## Outward shift of the neighbours, density of states near the Fermi level, defect formation energy and maximum shift of a host atom of tungsten vacancies

r2SCAN calculations in the unnamed plane-wave code give the outward shift of the neighbours, density of states near the Fermi level, defect formation energy and maximum shift of a host atom of the 7 tungsten vacancies listed here.

```
crystal,crystal structure,defect,mean outward shift of neighbours (Å),DOS within 0.4 eV of the Fermi level (states/eV per atom),defect formation energy (eV),max. shift of a host atom (Å)
Ta4Ru3W,I4/mmm,"W vacancy, cell of 31 atoms",-0.1,0.736,1.72,0.1
TiW,P2_1/m,"W vacancy, cell of 31 atoms",0.0,1.143,3.23,0.4
RuWN,P4/nmm,"W vacancy, cell of 23 atoms",0.0,0.492,-1.19,0.8
Zr2W2C3,R3m,"W vacancy (site 1 of 2), cell of 27 atoms",0.0,0.325,3.34,0.3
NbW2Mo2C5,P3m1,"W vacancy (site 2 of 2), cell of 39 atoms",0.1,0.297,5.93,0.1
W5Mo2C7,Cm,"W vacancy (site 4 of 5), cell of 41 atoms",0.1,0.204,5.85,0.2
WSnO4,I4_1md,"W vacancy, cell of 23 atoms",0.3,0.201,0.74,0.5
```

The density of states near the Fermi level ranges from 0.201 states/eV per atom for the W vacancy in WSnO4 to 1.143 states/eV per atom for the W vacancy in TiW. As a rule, where the density of states near the Fermi level is higher, the outward shift of the neighbours is smaller.

The W vacancy in TiW and the W vacancy in Ta4Ru3W run against this: the W vacancy in TiW has the higher density of states near the Fermi level (1.143 states/eV per atom against 0.736 states/eV per atom), yet its outward shift of the neighbours is larger (0.0 Å against -0.1 Å). Averaged over the 3 crystals that contain carbon, the density of states near the Fermi level is 0.275 states/eV per atom, against 0.643 states/eV per atom for the others. The density of states near the Fermi level hardly differs between the W vacancy in W5Mo2C7 (0.204 states/eV per atom) and the W vacancy in WSnO4 (0.201 states/eV per atom), while the outward shift of the neighbours does (0.1 Å against 0.3 Å).